**Films that contain oxygen: computed surface energy and band gap**

We calculated surface energy and band gap for 10 films that contain oxygen with PBE in the unnamed code, and the results are collected in the table below.

| crystal | crystal structure | film | surface energy (J/m²) | band gap (eV) |
|---|---|---|---|---|
| SnO2(0001) | P3_221 | 6.4 Å | 0.76 | 1.461 |
| SnSiO4(100) | P-42_1m | 9.1 Å | 0.72 | 1.908 |
| LaClO(101) | P4/nmm | 14.2 Å | 0.74 | 4.010 |
| MgGeO3(0001) | R-3 | 18.6 Å | 0.89 | 3.617 |
| CO2(001) | P4_12_12 | 4.2 Å | -0.84 | 5.201 |
| Rh2O3(0001) | R-3c | 9.3 Å | 1.19 | 0.453 |
| GeO2(001) | C2/m | 19.2 Å | 0.33 | 1.492 |
| Sr4As2O(100) | I4/mmm | 4.9 Å | 0.53 | 0.723 |
| VO2(001) | C2/m | 6.2 Å | 0.41 | 0.000 |
| CaTiTeO2(11-20) | P3m1 | 5.5 Å | 0.31 | 0.815 |

We could not find any clear link between band gap and surface energy in these results. The highest surface energy in the table belongs to Rh2O3(0001), at 1.19 J/m², and the lowest to CO2(001), at -0.84 J/m².